Mean nearest-neighbour distance, band gap and density of crystals of space group P4mm that contain oxygen from calculation

Using the unnamed code with r2SCAN+rVV10, the mean nearest-neighbour distance, band gap and density were calculated for 6 crystals of space group P4mm that contain oxygen, and the table below presents them side by side. While the other values are calculated, the mean atomic mass simply follows from the chemical formula of each crystal.

| crystal | mean nearest-neighbour distance (Å) | band gap (eV) | mean atomic mass (u) | density (g/cm³) |
|---|---|---|---|---|
| SnPbO2 | 2.23 | 0.74 | 89.5 | 8.1 |
| GeSn3O4 | 2.16 | 0.41 | 61.6 | 6.3 |
| PbZrO3 | 2.13 | 2.56 | 69.3 | 8.0 |
| ZnPbO2 | 2.09 | 1.74 | 76.1 | 7.9 |
| ZnSnO2 | 2.04 | 1.76 | 54.0 | 5.4 |
| ZnGeO2 | 1.99 | 1.71 | 42.5 | 4.9 |

A general trend links the two properties, in that a higher density usually comes with a higher mean atomic mass. PbZrO3 and ZnPbO2 run against this tendency. PbZrO3 has the higher density (8.0 g/cm³ against 7.9 g/cm³), while its mean atomic mass of 69.3 u is lower than the 76.1 u of ZnPbO2. To obtain the density, one divides the mean atomic mass by the volume per atom. If the mass is given in u and the volume in Å³, the result is converted to g/cm³ by multiplying by 1.6605.